**Calculated longitudinal speed of sound, transverse speed of sound and volume per atom for crystals of three elements**

This table holds the calculated longitudinal speed of sound, transverse speed of sound and volume per atom of 7 crystals of three elements. The calculations were done in MACE at the MACE-MPA-0 level. Keep in mind that the mean atomic mass comes from the chemical formula, not from the calculations.

```
crystal          longitudinal speed of sound (km/s)  mean atomic mass (u)  transverse speed of sound (km/s)  volume per atom (Å³)
HfNbC2 (Fd-3m)                                 7.39                 73.85                             4.333                  11.9
BaSr2O3 (Cmcm)                                 4.74                 60.09                             2.613                  19.0
Mg2Zn3O5 (Imm2)                                6.49                 32.47                             3.191                  12.3
TaVB4 (Pmma)                                   8.32                 45.86                             5.199                   8.5
NaTa2O6 (Fd-3m)                                5.53                 53.43                             3.241                  16.7
Al2CoCu (P2/m)                                 6.03                 44.11                             3.189                  12.9
CrMo2N3 (R-3)                                  8.89                 47.65                             4.809                   9.5
```

On the whole, a larger volume per atom tends to come with a lower longitudinal speed of sound. An exception: CrMo2N3 has a volume per atom of 9.5 Å³ and TaVB4 one of 8.5 Å³, so the volume per atom of CrMo2N3 is larger. Even so, the longitudinal speed of sound of CrMo2N3 (8.89 km/s) is higher than that of TaVB4 (8.32 km/s). CrMo2N3 has the highest longitudinal speed of sound of all entries (8.89 km/s), while BaSr2O3 has the lowest (4.74 km/s).